The formation energy and net spin moment per atom listed here for 9 crystals of space group P3m1 that contain tellurium are calculated values. We obtained them with PBEsol in Quantum ESPRESSO. Keep in mind that the mean atomic mass is fixed by the formula alone and is not a calculated result.

| crystal | formation energy (eV/atom) | mean atomic mass (u) | net moment per atom (μB) |
|---|---|---|---|
| Cr5FeTe3Se3 | -0.042 | 78 | 1.51 |
| FeGe2Te2Se | 0.029 | 89 | 0.58 |
| MgMnTe2 | -0.347 | 84 | 1.25 |
| MnHgTeSe | -0.073 | 116 | 1.23 |
| MnCdTe2 | -0.124 | 106 | 1.25 |
| CrCoTeSe | -0.061 | 79 | 1.21 |
| Mn3HgTe2SeS | -0.084 | 91 | 1.85 |
| Cr3PtTe3Se | -0.005 | 102 | 1.22 |
| CrFeTeSe | -0.024 | 79 | 1.00 |

Of the crystals listed, Mn3HgTe2SeS has the largest net spin moment per atom (1.85 μB) and FeGe2Te2Se the smallest (0.58 μB). Across the table, a higher formation energy tends to go with a smaller net spin moment per atom. Cr5FeTe3Se3 and MnHgTeSe are an example where the tendency fails: the formation energy of Cr5FeTe3Se3 is higher (-0.042 eV/atom against -0.073 eV/atom), and still its net spin moment per atom, 1.51 μB, is larger than the 1.23 μB found for MnHgTeSe. Averaging the net spin moment per atom over the 3 crystals that contain iron gives 1.03 μB. The same average over the other crystals gives 1.33 μB.